**Crystals of space group P-4m2 that contain tin compared by basal-plane product of resistivity and mean free path and c-axis Drude plasma energy**

Computed with PBEsol (VASP): basal-plane product of resistivity and mean free path and c-axis Drude plasma energy for 6 crystals of space group P-4m2 that contain tin.

| crystal | basal-plane product of resistivity and mean free path (×10⁻¹⁶ Ω m²) | c-axis Drude plasma energy (eV) |
|---|---|---|
| Si3Sn | 7.52 | 9.561 |
| SiSn3 | 8.21 | 8.295 |
| In2Cu2SnSb | 12.88 | 6.754 |
| In2Ag2SnSb | 12.44 | 6.497 |
| In2Au2SnSb | 13.33 | 6.064 |
| In2Ni2SnSb | 13.42 | 4.155 |

At 13.42 ×10⁻¹⁶ Ω m², the basal-plane product of resistivity and mean free path of In2Ni2SnSb is the largest here. The basal-plane product of resistivity and mean free path of Si3Sn, 7.52 ×10⁻¹⁶ Ω m², is the smallest. A higher c-axis Drude plasma energy usually goes with a smaller basal-plane product of resistivity and mean free path. Compare In2Cu2SnSb and In2Ag2SnSb: the c-axis Drude plasma energy of In2Cu2SnSb is higher (6.754 eV against 6.497 eV), while its basal-plane product of resistivity and mean free path is larger (12.88 ×10⁻¹⁶ Ω m² against 12.44 ×10⁻¹⁶ Ω m²). Going down the group (In2Cu2SnSb 12.88 ×10⁻¹⁶ Ω m², In2Ag2SnSb 12.44 ×10⁻¹⁶ Ω m², In2Au2SnSb 13.33 ×10⁻¹⁶ Ω m²), the basal-plane product of resistivity and mean free path does not change in one direction. These results say nothing about whether each crystal can be synthesised, and a few of them exist only on paper.